The table below lists the Poisson's ratio, elastic constant C11, mean nearest-neighbour distance and elastic constant C44 of 12 crystals that contain germanium, which I calculated with LDA in CP2K 2026.2.

| crystal | Poisson's ratio | C11 (GPa) | mean nearest-neighbour distance (Å) | C44 (GPa) |
|---|---|---|---|---|
| GeSn (rock salt) | 0.35 | 148 | 2.83 | 10 |
| La2GeBr2 (R-3m) | 0.27 | 74 | 3.03 | 11 |
| In2GeTe4 (R-3m) | 0.32 | 78 | 2.90 | 12 |
| Al2Ge2Se5 (P-3m1) | 0.29 | 107 | 2.61 | 13 |
| Ge2Sn2TeSe3 (P4/mmm) | 0.24 | 167 | 2.90 | 22 |
| Ge2SeS (P4/mmm) | 0.20 | 142 | 2.71 | 36 |
| Ge2SnTe3 (P3m1) | 0.21 | 100 | 2.88 | 40 |
| Ge4Te3Se (R3m) | 0.21 | 107 | 2.71 | 43 |
| Ge3C (P3m1) | 0.25 | 169 | 2.10 | 59 |
| Ge7C (P-43m) | 0.22 | 150 | 2.20 | 73 |
| Ge2SeS (R-3m) | 0.20 | 141 | 2.68 | 77 |
| ZnNi2Ge (Heusler) | 0.41 | 206 | 2.45 | 85 |

Of the crystals in the table, ZnNi2Ge has the highest elastic constant C44 (85 GPa) and GeSn the lowest (10 GPa). Where the mean nearest-neighbour distance is larger, the elastic constant C44 is mostly lower.

Compare Ge2SnTe3 and Al2Ge2Se5. The mean nearest-neighbour distance is 2.88 Å for Ge2SnTe3 and 2.61 Å for Al2Ge2Se5, the elastic constant C44 40 GPa and 13 GPa. Here the crystal with the larger mean nearest-neighbour distance has the higher elastic constant C44, contrary to the trend. With 2.71 Å and 2.68 Å, Ge2SeS (P4/mmm) and Ge2SeS (R-3m) are almost equal in mean nearest-neighbour distance. Their elastic constant C44, however, is 36 GPa and 77 GPa.